Entries: 10 point defects in crystals that contain carbon. For each, distance to the site's neighbours, change in volume per atom and substitution energy as calculated with r2SCAN (unnamed code).

```
crystal   crystal structure                      defect  mean distance to neighbours (Å)  change in volume (%)  substitution energy (eV)
SrC2                 I4/mmm  La-doped, cell of 24 atoms                             2.85                  −2.1                      −0.3
Zr3CN                   R-3  Hf-doped, cell of 30 atoms                             2.28                  −0.3                       0.0
Si2GeC               P6_3mc   B-doped, cell of 32 atoms                             2.06                   0.7                      −1.3
Si8GeC7                  Pm  Ga-doped, cell of 32 atoms                             2.06                   0.9                      −0.4
HfNbAlC               P-3m1   B-doped, cell of 32 atoms                             2.27                   1.0                       1.6
Ti2GaC             P6_3/mmc  Sn-doped, cell of 32 atoms                             2.98                   1.1                      −0.1
TaC               rock salt  Bi-doped, cell of 54 atoms                             2.33                   1.6                       7.5
Nb2CN                  R-3m  Sb-doped, cell of 28 atoms                             2.27                   1.9                       6.1
HfC               rock salt  Br-doped, cell of 32 atoms                             2.55                   3.7                       2.7
Ta2W2CN3               P3m1  Se-doped, cell of 32 atoms                             2.39                   4.0                       4.9
```

Bi-doped TaC has the highest substitution energy in the table, 7.5 eV. B-doped Si2GeC has the lowest, −1.3 eV. Where the change in volume per atom is larger, the substitution energy is mostly higher too. B-doped Si2GeC vs La-doped SrC2: the change in volume per atom of B-doped Si2GeC is larger (0.7 % vs −2.1 %), its substitution energy lower (−1.3 eV vs −0.3 eV). Contrary to the trend. Reference for the defect energies is the pure elements, with which atoms are exchanged. All defects are neutral.